This page collects the volume per atom and bulk modulus of 10 crystals of three elements, as calculated with PET-OMat-S in UPET 0.3.1.

| crystal | volume per atom (Å³) | bulk modulus (GPa) |
|---|---|---|
| Hf3Fe8W (P3m1) | 13.42 | 123.1 |
| SrEuGe4 (I-4m2) | 25.17 | 43.6 |
| Si2Ge7Sn3 (Cm) | 26.17 | 51.9 |
| Ti4ZnAu (C2/m) | 16.83 | 116.5 |
| Co4NiRh (Cm) | 11.48 | 160.0 |
| TaNbBi2 (Imm2) | 23.35 | 110.3 |
| TiMn5Sn2 (Amm2) | 14.56 | 65.2 |
| Lu2GeTe (I-42d) | 36.02 | 38.0 |
| ErScC4 (Pmmm) | 9.93 | 171.4 |
| Mg3ZnO4 (P-43m) | 12.29 | 116.7 |

The volume per atom ranges from 9.93 Å³ for ErScC4 up to 36.02 Å³ for Lu2GeTe. On the whole, crystals with a larger volume per atom have a lower bulk modulus, though the trend is not strict.

This does not hold for Hf3Fe8W and Mg3ZnO4. The volume per atom of Hf3Fe8W is larger (13.42 Å³ against 12.29 Å³), but its bulk modulus of 123.1 GPa is higher than the 116.7 GPa of Mg3ZnO4. Of the crystals in the table, 3 contain germanium. Their mean volume per atom is 29.12 Å³, while that of the others is 14.55 Å³.